Using UPET 0.3.1 with PET-OMat-S, the defect formation energy, outward shift of the neighbours and maximum shift of a host atom were calculated for 15 point defects in crystals that contain silicon, and the results are gathered in the table.

| crystal | crystal structure | defect | defect formation energy (eV) | mean outward shift of neighbours (Å) | max. shift of a host atom (Å) |
|---|---|---|---|---|---|
| Ti2MoSi2 | P4/mbm | Ti-on-Mo antisite, cell of 40 atoms | −0.22 | 0.006 | 0.018 |
| Ni6SiGe | P4/mmm | Ni vacancy (next to 8 Ni and 4 Si), cell of 31 atoms | 1.46 | −0.041 | 0.078 |
| Hf3Ti4TaSi8 | Pm | Ti vacancy (site 3 of 4), cell of 31 atoms | 3.19 | −0.032 | 0.084 |
| Si3Ge | R-3m | Si-on-Ge antisite, cell of 32 atoms | 2.44 | −0.077 | 0.097 |
| W2MoSi6 | C2/m | Si vacancy (next to 2 Mo, 5 Si and 3 W), cell of 26 atoms | 2.25 | −0.008 | 0.119 |
| FeCo2Si | Heusler | Co vacancy, cell of 31 atoms | 0.87 | −0.099 | 0.159 |
| TaSiC2 | P3m1 | Ta-on-Si antisite (site 1 of 3), cell of 36 atoms | 0.04 | 0.154 | 0.187 |
| SiC | Imm2 | C-on-Si antisite, +2.25% biaxial strain in the (110) plane, cell of 32 atoms | 4.39 | −0.213 | 0.218 |
| Si4GeSnC4 | P3m1 | C-on-Si antisite (site 2 of 4), cell of 30 atoms | 4.25 | −0.259 | 0.278 |
| BaMg2Zn2Si3 | P-4m2 | Si vacancy (5-fold site), cell of 31 atoms | 1.05 | −0.044 | 0.301 |
| ZrTiPd2Si4 | Pm | Si vacancy (site 2 of 4), cell of 31 atoms | 0.84 | −0.066 | 0.375 |
| Si7C | P-43m | Si vacancy (next to 1 C), cell of 31 atoms | 2.17 | 0.404 | 0.405 |
| Si6Ge5C | Cm | Si vacancy (site 3 of 4), cell of 35 atoms | 1.82 | −0.350 | 0.620 |
| Zr2Nb3SiCN3 | Cm | Nb vacancy (6-fold site), cell of 29 atoms | 1.90 | 0.256 | 1.248 |
| Si5GeC4 | Cm | Si vacancy (site 5 of 5), cell of 29 atoms | 0.40 | 0.018 | 1.901 |

No obvious connection between the maximum shift of a host atom and the outward shift of the neighbours emerges from these values. Taken as a group, the 7 crystals that contain carbon show a mean maximum shift of a host atom of 0.694 Å. For the remaining crystals the mean is 0.154 Å. The largest maximum shift of a host atom in the table belongs to the Si vacancy in Si5GeC4 (1.901 Å), and the smallest to the Ti-on-Mo antisite in Ti2MoSi2 (0.018 Å). Each defect is treated as neutral, and its energy is for atoms exchanged with the pure elements.